For 15 point defects in crystals that contain hafnium we calculated the distance to the site's neighbours and change in volume per atom with SevenNet-0, using SevenNet 0.13.0, and the results are collected in the following table.

```
crystal      crystal structure                                          defect  mean distance to neighbours (Å)  change in volume (%)
Ba2HfRuO6               P4/mmm                                         16.7% F                             2.12                   2.0
HfTi2CN2                  P3m1  25% Nb, +1% biaxial strain in the (0001) plane                             2.25                   1.8
HfB2                    P6/mmm                       S-doped, cell of 54 atoms                             1.93                   1.1
SrHfTiPbO6                Pmm2                                         4.17% F                             2.21                   0.7
HfPtSi                    Pnma                                        12.5% Ag                             2.87                   0.7
Zr3HfN4                   C2/m                                         6.25% C                             2.29                   0.5
Hf2Ge                   I4/mcm                      Sc-doped, cell of 24 atoms                             3.23                   0.3
HfO2                    P2_1/c                                        12.5% Nb                             2.16                   0.1
HfSi2N4                     Cc                                         4.17% O                             1.75                   0.0
Zr2Hf3N5                  R-3m                      Nb-doped, cell of 30 atoms                             2.34                  -0.6
ZrHfTi2O8                 Imm2                                          25% Al                             1.98                  -0.8
HfPd3                 P6_3/mmc                                          25% Ta                             2.81                  -1.0
Ca3Hf3Al2C2              P-4m2                                         8.33% W                             2.17                  -1.1
SrHfSb2                   R-3m                      Ge-doped, cell of 28 atoms                             2.90                  -1.6
BaSrHf2O6                 Cmmm                                          25% Fe                             2.06                  -2.1
```

Sorting by distance to the site's neighbours leaves the change in volume per atom without a clear pattern.